# Calculated maximum zone-centre phonon frequency without LO shift, density and volume per atom for crystals that contain hafnium

We start from a table of 10 crystals that contain hafnium. The columns give the maximum zone-centre phonon frequency without LO shift, density and volume per atom, which were obtained from MACE-MPA-0 calculations run in MACE 0.3.16.

```
crystal     structure  max. phonon at Γ, no LO shift (cm⁻¹)  density (g/cm³)  volume per atom (Å³)
HfMo2N3         P-3m1                                   548             10.6                10.788
HfTi2WO8         Imm2                                   698              6.9                11.692
HfGeSnC          P3m1                                   534              8.0                19.742
Hf3Nb3C4         P3m1                                   586             10.0                14.323
ZrHf3O8          C222                                   702              7.2                14.441
HfPt2Sn       Heusler                                   143             15.5                18.456
Hf3Mo3CN5        P3m1                                   529             11.2                11.150
SrCaHfTaO6        I-4                                   702              7.3                13.270
La4Hf3O12         R-3                                   718              8.1                13.781
Hf2SnO6          C222                                   870              4.3                24.685
```

Now compare maximum zone-centre phonon frequency without LO shift with density. On the whole, the crystals with a higher maximum zone-centre phonon frequency without LO shift are the ones whose density is lower. Compare La4Hf3O12 and HfTi2WO8. La4Hf3O12 has the higher maximum zone-centre phonon frequency without LO shift, 718 cm⁻¹ against 698 cm⁻¹. But its density, 8.1 g/cm³, is higher than the 6.9 g/cm³ of HfTi2WO8. Reading down the maximum zone-centre phonon frequency without LO shift column, Hf2SnO6 has the highest value at 870 cm⁻¹, and HfPt2Sn has the lowest at 143 cm⁻¹. The 5 crystals that contain oxygen have a mean maximum zone-centre phonon frequency without LO shift of 738 cm⁻¹. For the others, the mean is 468 cm⁻¹.